Listed are 17 crystals that contain indium with their maximum zone-centre phonon frequency without LO shift and lattice thermal conductivity at 300 K, all computed at the r2SCAN level in VASP.

```
crystal      structure  max. phonon at Γ, no LO shift (cm⁻¹)  lattice thermal conductivity at 300 K (W/(m K))
ScAlIn2N4         P2/m                                658.65                                             4.88
In3BiP2          I-4m2                                298.32                                             6.41
YScIn2N4          P2/m                                607.28                                             8.45
In4BiP3          P-43m                                290.52                                            10.15
In2SbAs           P3m1                                203.87                                            11.97
LuInN2        I4_1/amd                                511.67                                            12.71
AlIn2Sb3          P3m1                                313.84                                            13.67
InSb       zinc blende                                174.46                                            16.18
Ga3InSb4         P-43m                                209.33                                            18.52
Al3InSb4         I-42m                                328.18                                            21.14
Al2InSbP2         Imm2                                428.35                                            24.36
Al2InAsP2           Cm                                440.38                                            26.13
InAs       zinc blende                                209.87                                            27.14
Al3InAs4         I-42m                                374.34                                            27.90
In3P2N           I-4m2                                425.91                                            28.16
Al2InAsP2         Imm2                                434.61                                            28.97
Al2InP2N          Imm2                                723.18                                            29.70
```

No clear link between maximum zone-centre phonon frequency without LO shift and lattice thermal conductivity at 300 K appears here. These calculations say nothing about whether every crystal listed can be made. Some of them exist only on paper.